Using vdW-DF-C09 in SIESTA, the maximum atomic spin moments were calculated for 14 crystals of three elements, and these values make up the table below. These calculations start from crystal structures which had been relaxed with PBE beforehand. Unlike the other columns, the mean atomic mass was not calculated but taken from the formula of each crystal.

```
crystal   structure  max. spin moment of an atom (μB)  mean atomic mass (u)
MgCr2O4        Cmcm                               2.6                  27.5
Nb3VO8         Cmmm                               1.9                  38.1
CrAuO2         R-3m                               2.8                  70.2
MnNiCl4        Cmmm                               4.4                  42.6
MnNiF4         Cmmm                               4.5                  31.6
Rb2RuF6       P-3m1                               1.5                  42.9
Rb2ReF6       P-3m1                               2.2                  52.3
TiCo4W        P-6m2                               0.7                  77.9
BiFeO3          R3m                               3.6                  62.6
FeNiAu2      P4/mmm                               3.1                 127.1
HfV2O6         C222                               0.9                  41.8
Ta3VO8         Cmmm                               2.2                  60.1
Ti6AgAu       Fm-3m                               0.0                  74.0
ZnCr2Se4     spinel                               3.0                  69.3
```

The maximum atomic spin moment ranges from 0.0 μB for Ti6AgAu, which has the smallest maximum atomic spin moment, up to 4.5 μB for MnNiF4, which has the largest maximum atomic spin moment. In this table, the mean atomic mass and the maximum atomic spin moment do not seem to be related in any clear way. The mean maximum atomic spin moment of the other crystals is 1.9 μB, while the 3 that contain nickel reach a mean of 4.0 μB.